For 9 films that contain silver, this entry gives ionisation energy, band gap and electron affinity as obtained from PBE+D3(BJ) calculations in CP2K 2026.2. The geometries used here come from an earlier relaxation with PBEsol.

\begin{tabular}{lrrrrr}
\hline
crystal & crystal structure & film & ionisation energy (eV) & band gap (eV) & electron affinity (eV) \\
\hline
KAgTe(100) & P4/nmm & 11.8 Å & 3.27 & 0.7 & 2.586 \\
LaZnAgAs2(11-20) & P3m1 & 6.4 Å & 3.81 & 0.4 & 3.449 \\
LiAgTe(110) & half-Heusler & 6.9 Å & 4.37 & 0.8 & 3.533 \\
Ag2O(111) & Pn-3m & 10.9 Å & 5.03 & 0.4 & 4.661 \\
AgBi2S3Br(010) & P2\_1/m & 8.0 Å & 5.24 & 0.9 & 4.375 \\
CuAgBr2(11-20) & R3m & 8.1 Å & 5.28 & 1.0 & 4.265 \\
AlInAg2Se4(100) & I-4 & 15.0 Å & 5.74 & 0.4 & 5.334 \\
AgGaS2(110) & I-42d & 8.0 Å & 5.98 & 1.8 & 4.166 \\
LiAgF4(001) & P2\_1/c & 12.1 Å & 8.71 & 0.7 & 8.031 \\
\hline
\end{tabular}

Of the crystals listed, LiAgF4(001) has the largest electron affinity, 8.031 eV, and KAgTe(100) the smallest, 2.586 eV. The ionisation energy and the electron affinity mostly rise together in this table. Compared with Ag2O(111), AgGaS2(110) has a higher ionisation energy, 5.98 eV against 5.03 eV. Even so, its electron affinity of 4.166 eV is smaller than that of Ag2O(111), 4.661 eV.